# Crystals of space group P3m1 compared by minimum direct gaps

The table lists the minimum direct gaps of 6 crystals of space group P3m1, calculated with GLLB-SC in GPAW. The geometries used here come from relaxations with PBE. The mean atomic mass column is obtained from the formula, not from the calculations.

| crystal | minimum direct gap (eV) | mean atomic mass (u) |
|---|---|---|
| GaInAsP | 0.554 | 72.6 |
| Al4Ga2Sb4AsP | 0.760 | 70.0 |
| Cd3HgSeS3 | 0.817 | 89.1 |
| CuAgCl2 | 2.207 | 60.6 |
| Na3Li3Sb2 | 2.271 | 41.7 |
| Al2InP3 | 2.980 | 43.6 |

Where the minimum direct gap is larger, the mean atomic mass is mostly lower. Compare Cd3HgSeS3 with GaInAsP: the minimum direct gap is 0.817 eV and 0.554 eV respectively, so Cd3HgSeS3 has the larger minimum direct gap, yet its mean atomic mass is higher (89.1 u against 72.6 u). The largest minimum direct gap belongs to Al2InP3 (2.980 eV) and the smallest to GaInAsP (0.554 eV).